For 12 crystals of space group Pmm2 that contain silicon, the density and volume per atom were calculated with PBE, using Quantum ESPRESSO. The values are collected below.

```
crystal       density (g/cm³)  volume per atom (Å³)
Hf2Ti3Nb3Si8             6.53                  16.0
Zr2TiVSi4                5.12                  16.0
VNi2Si                   6.99                  11.7
NiIrSi2                  9.97                  12.8
SiGe7                    4.76                  23.4
ZrHfTi3W3Si8             7.85                  15.7
Hf2SiSnO8                3.32                  26.4
PtIrSi2                 12.81                  14.4
Hf2Ti3W3Si8              8.44                  15.7
PdIrSi2                 10.47                  14.1
ZrTiSi2O8                2.81                  15.9
ZrHfTiSiO8               3.66                  17.9
```

Sorting by volume per atom roughly sorts by density as well, but in the opposite direction. Compare SiGe7 and ZrTiSi2O8: the volume per atom is 23.4 Å³ for SiGe7 and 15.9 Å³ for ZrTiSi2O8, while the density is 4.76 g/cm³ and 2.81 g/cm³. So here the larger volume per atom goes with the higher density. Compared with ZrTiSi2O8, the crystal SiGe7 is denser despite its larger volume per atom. The explanation lies in the mean atomic mass, 67 u for SiGe7 and 27 u for ZrTiSi2O8. Density divides this mass by the volume per atom, so the heavier atoms give the higher value. The same holds for PtIrSi2 against VNi2Si. With 14.4 Å³, the volume per atom of PtIrSi2 is larger than that of VNi2Si (11.7 Å³), and still the density of PtIrSi2, 12.81 g/cm³, is higher than that of VNi2Si, 6.99 g/cm³. Although PtIrSi2 has more volume per atom than VNi2Si, it is the denser crystal. Its atoms weigh 111 u on average, while those of VNi2Si weigh 49 u. With density equal to mean atomic mass divided by volume per atom, that accounts for the result. Split by whether they contain iridium, the crystals give mean densities of 11.08 g/cm³ (the 3 that do) and 5.50 g/cm³ (the rest). The density ranges from 2.81 g/cm³ for ZrTiSi2O8 up to 12.81 g/cm³ for PtIrSi2.